## Comparing crystals that contain hafnium by effective hole mass and band gap

Using PBEsol in SIESTA, we calculated the effective hole mass and band gap of 14 crystals that contain hafnium, and the results are collected in the table below. Each structure had first been relaxed with PBE, a separate method from that used for the calculations themselves. The mean atomic mass in the table is not a calculated result, but follows directly from each formula.

| crystal | structure | hole mass (mₑ) | mean atomic mass (u) | band gap (eV) |
|---|---|---|---|---|
| Ca4HfO6 | R-3c | 1.80 | 40 | 3.627 |
| ZrHfSiGeO8 | I-4 | 1.48 | 42 | 3.864 |
| Hf2Si4SnPbO16 | Imm2 | 1.90 | 44 | 1.090 |
| Zr3HfO8 | Immm | 1.92 | 48 | 3.441 |
| Sr2HfTiO6 | Pmm2 | 1.35 | 50 | 2.494 |
| HfZnO3 | R3c | 1.92 | 58 | 3.451 |
| RbLaZrHfO6 | Cm | 1.39 | 59 | 3.082 |
| RbLaZrHfO6 | Amm2 | 1.43 | 59 | 3.072 |
| Zr3HfS8 | I-42m | 0.42 | 59 | 0.821 |
| HfTiS4 | Pc | 0.43 | 59 | 0.494 |
| Hf3Ge3N8 | P-6 | 1.22 | 62 | 1.277 |
| Hf3SnO8 | Pmm2 | 1.38 | 65 | 2.465 |
| Hf3SnO8 | I-42m | 1.50 | 65 | 3.457 |
| HfPt2SnS8 | C2/m | 0.89 | 79 | 0.474 |

The effective hole mass and the band gap move together for most of these crystals, a larger effective hole mass generally coming with a larger band gap. The comparison of Hf2Si4SnPbO16 with RbLaZrHfO6 (Cm) goes against the trend. With 1.90 mₑ to 1.39 mₑ, Hf2Si4SnPbO16 has the larger effective hole mass, but with 1.090 eV to 3.082 eV, its band gap is the smaller of the two. The same thing happens with Zr3HfO8 and ZrHfSiGeO8, whose effective hole masses are 1.92 mₑ and 1.48 mₑ respectively. Despite the larger effective hole mass, Zr3HfO8 ends up with a band gap of 3.441 eV, which is smaller than the 3.864 eV of ZrHfSiGeO8.

It is typical for band gaps from PBEsol to fall short of measured values.